We calculated the densities of states near the Fermi level of 12 crystals that contain copper. The method was AM05, and the program was Elk. The structures used here come from an earlier relaxation with PBEsol. The calculations do not give the mean atomic mass. We obtain it from the formula.

| crystal | structure | mean atomic mass (u) | DOS within 0.2 eV of the Fermi level (states/eV per atom) |
|---|---|---|---|
| CuTe | rock salt | 95.57 | 0.49 |
| Cu3Sb | Pmmn | 78.10 | 0.28 |
| TaGaNi3Cu3 | Pmmm | 77.17 | 0.95 |
| CuSe | P4_2/mmc | 71.26 | 0.34 |
| CuGe2 | I4/mcm | 69.60 | 0.35 |
| CuGe2 | I4/mmm | 69.60 | 0.40 |
| AlInCu | Fmmm | 68.45 | 0.36 |
| Ti2CuAg | P4mm | 66.79 | 0.58 |
| AlNiCuRu | P4mm | 62.57 | 0.98 |
| AlCuGe | half-Heusler | 54.39 | 0.21 |
| CuS | rock salt | 47.80 | 0.50 |
| Cu2PdH2 | I4/mmm | 47.11 | 0.25 |

AlNiCuRu has the highest density of states near the Fermi level in the table, 0.98 states/eV per atom. AlCuGe has the lowest, 0.21 states/eV per atom. The density of states near the Fermi level does not follow the mean atomic mass in any clear way here. Compare Cu3Sb with TaGaNi3Cu3. Their mean atomic mass is close, 78.10 u and 77.17 u. But the density of states near the Fermi level is 0.28 states/eV per atom for Cu3Sb and 0.95 states/eV per atom for TaGaNi3Cu3.